For 7 crystals of space group Amm2 I calculated the effective electron mass and effective hole mass with LDA, running the calculations in SIESTA 5.4.2. The results are in the table that follows. Before these calculations, I relaxed the crystal structures with PBEsol. Unlike the other columns, the mean atomic mass follows from the formula alone.

```json
[
  {"crystal": "ZrGePb2O6", "mean atomic mass (u)": 67.42, "electron mass (mₑ)": 0.7, "hole mass (mₑ)": 0.5},
  {"crystal": "TaPb2SbO6", "mean atomic mass (u)": 81.31, "electron mass (mₑ)": 0.6, "hole mass (mₑ)": 0.5},
  {"crystal": "Hf3SnO8", "mean atomic mass (u)": 65.18, "electron mass (mₑ)": 0.5, "hole mass (mₑ)": 1.4},
  {"crystal": "TaPb2BiO6", "mean atomic mass (u)": 90.03, "electron mass (mₑ)": 0.5, "hole mass (mₑ)": 0.6},
  {"crystal": "Ca2ZrGeO6", "mean atomic mass (u)": 34.00, "electron mass (mₑ)": 0.4, "hole mass (mₑ)": 1.6},
  {"crystal": "Sr2ZrGeO6", "mean atomic mass (u)": 43.51, "electron mass (mₑ)": 0.4, "hole mass (mₑ)": 1.4},
  {"crystal": "Ba2ZrGeO6", "mean atomic mass (u)": 53.45, "electron mass (mₑ)": 0.3, "hole mass (mₑ)": 1.4}
]
```

The effective electron mass ranges from 0.3 mₑ for Ba2ZrGeO6 to 0.7 mₑ for ZrGePb2O6. As a tendency, the effective electron mass falls as the effective hole mass rises in this table. The tendency does not hold for Ca2ZrGeO6 and Ba2ZrGeO6. The effective hole mass of Ca2ZrGeO6 is 1.6 mₑ and that of Ba2ZrGeO6 is 1.4 mₑ, but the effective electron mass of Ca2ZrGeO6, 0.4 mₑ, is larger than the 0.3 mₑ of Ba2ZrGeO6.